Formation energy, band gap on the k-point mesh and maximum atomic spin moment for a set of crystals of space group Pmn2_1 that contain oxygen

Calculations with PBE+U in VASP 6.6.1 have given us the formation energy, band gap on the k-point mesh and maximum atomic spin moment of 13 crystals of space group Pmn2_1 that contain oxygen, which are set out in the table below. Gaps under 0.1 eV are given as zero. Unlike the other columns, the mean atomic mass was not calculated but taken from the formula of each crystal.

```
crystal    formation energy (eV/atom)  gap on the k-point mesh (eV)  mean atomic mass (u)  max. spin moment of an atom (μB)
EuB4O7                          -3.00                          4.18                    26                               6.7
Li2MnSiO4                       -2.70                          3.36                    20                               4.6
MnAg2SiO4                       -1.82                          0.41                    45                               4.6
Li2MnSbO4                       -1.98                          0.00                    32                               4.5
MnAg5O4                         -0.60                          0.00                    66                               3.8
Mg2VMn2O8                       -2.40                          1.26                    26                               3.1
K5CoO4                          -1.45                          1.56                    32                               2.9
SrCr2O4                         -2.67                          3.41                    37                               2.9
Co3SiO5                         -1.90                          1.94                    32                               2.7
LiYCr2O6                        -2.55                          0.61                    30                               2.2
Li2CrGeO5                       -2.18                          1.08                    24                               2.1
RbNbV3O9                        -2.62                          1.44                    34                               1.1
VTl5O4                          -1.24                          0.00                   114                               0.0
```

There is a general tendency for the formation energy to be lower where the band gap on the k-point mesh is larger, even if not every crystal follows it. Against this trend, K5CoO4 combines a larger band gap on the k-point mesh than LiYCr2O6 (1.56 eV versus 0.61 eV) with a formation energy that is higher (-1.45 eV/atom versus -2.55 eV/atom). Of all the entries, MnAg5O4 shows the highest formation energy, namely -0.60 eV/atom, and EuB4O7 the lowest, namely -3.00 eV/atom.